Computed density of states near the Fermi level and density for crystals that contain germanium

We calculated the density of states near the Fermi level and density of 9 crystals that contain germanium with optPBE-vdW in VASP and list the results below.

| crystal | structure | DOS within 0.2 eV of the Fermi level (states/eV per atom) | density (g/cm³) |
|---|---|---|---|
| Ru2SiGe3 | P3m1 | 0.503 | 7.062 |
| Ti2TaSi4Ge2 | C222 | 0.322 | 6.490 |
| NiGe | Pnma | 0.338 | 7.823 |
| TiPtSiGe | Pmn2_1 | 0.486 | 8.765 |
| Ti2VSi4Ge2 | C222 | 0.378 | 5.120 |
| Al2Co4Si3Ge | Cm | 0.326 | 5.784 |
| CoGe | C2/m | 0.575 | 8.064 |
| Pt6SiGe2 | P-62m | 0.233 | 15.776 |
| CaCoNiGe2 | I-4m2 | 0.624 | 6.003 |

Between the density and the density of states near the Fermi level of these crystals there is no clear connection. Splitting the table into the 6 crystals that contain silicon and the rest gives a mean density of states near the Fermi level of 0.375 states/eV per atom for the first group and 0.512 states/eV per atom for the second.